## The mean nearest-neighbour distance and density of crystals that contain niobium

For 9 crystals that contain niobium, the mean nearest-neighbour distance and density were calculated with PBE, using Quantum ESPRESSO. The table collects the results. The column of mean atomic masses is derived from the formulas rather than computed.

```
crystal,structure,mean nearest-neighbour distance (Å),density (g/cm³),mean atomic mass (u)
Ti2NbVO8,Pmmm,1.98,4.67,31
Sr4ZrHf2NbO12,I4/mmm,2.22,6.38,54
TaNbVSi6,P2,2.53,6.44,55
ZrTiNbN3,I4mm,2.15,6.94,46
Nb3Te4,P6_3/m,2.82,7.07,113
Sc2TaNbN4,P3m1,2.20,7.97,52
Nb3In,Pm-3n,2.74,8.67,98
TiNbVCo9,P4mm,2.49,8.78,60
Nb3W3C5,Cm,2.12,11.45,81
```

The largest mean nearest-neighbour distance belongs to Nb3Te4 (2.82 Å), the smallest mean nearest-neighbour distance to Ti2NbVO8 (1.98 Å). Crystals with a larger mean nearest-neighbour distance mostly have a higher mean atomic mass as well. The tendency does not hold for Sr4ZrHf2NbO12 and Nb3W3C5. The mean nearest-neighbour distance of Sr4ZrHf2NbO12 is larger (2.22 Å against 2.12 Å), but its mean atomic mass is lower (54 u against 81 u). For ZrTiNbN3 and Nb3W3C5, the mean nearest-neighbour distances almost match at 2.15 Å and 2.12 Å, yet the mean atomic masses are clearly apart, 46 u against 81 u.